### Computed density of states near the Fermi level and defect formation energy of selected point defects in crystals that contain niobium

The table lists the density of states near the Fermi level and defect formation energy of 10 point defects in crystals that contain niobium, calculated with PBEsol in GPAW.

```
crystal   crystal structure                                                                    defect  DOS within 0.4 eV of the Fermi level (states/eV per atom)  defect formation energy (eV)
Nb6AlIn                Pm-3                                              Al vacancy, cell of 31 atoms                                                       1.25                          4.24
Nb2AsP                 Imm2    As vacancy, −0.75% biaxial strain in the (001) plane, cell of 35 atoms                                                       0.38                          3.94
TaNb3N4                  C2                                              Ta vacancy, cell of 31 atoms                                                       0.22                          3.79
NbMo                   Cmmm     Mo vacancy, −1.5% biaxial strain in the (100) plane, cell of 31 atoms                                                       0.76                          3.53
TaNbN2                P-3m1                       N vacancy (next to 3 Nb and 3 Ta), cell of 31 atoms                                                       0.31                          3.18
TiNbCN                I-4m2                       N vacancy (next to 2 Nb and 4 Ti), cell of 31 atoms                                                       0.36                          2.38
TaNb2Al9               Immm                                Al vacancy (site 4 of 4), cell of 35 atoms                                                       0.31                          2.30
TaNbMoP3               P3m1  O interstitial, +1% biaxial strain in the (0001) plane, cell of 25 atoms                                                       0.39                          0.91
Ta3Nb                 Fm-3m                                       Ta-on-Nb antisite, cell of 32 atoms                                                       1.29                         -0.01
TaNbC                  P3m1                                       Ta-on-Nb antisite, cell of 27 atoms                                                       0.36                         -0.13
```

Sorting by the density of states near the Fermi level gives no recognizable order in the defect formation energy. For the Ta-on-Nb antisite in Ta3Nb the density of states near the Fermi level is 1.29 states/eV per atom, the highest density of states near the Fermi level listed. For the Ta vacancy in TaNb3N4 it is 0.22 states/eV per atom, the lowest density of states near the Fermi level listed.

Defects are neutral. Energies refer to atoms exchanged with the pure elements.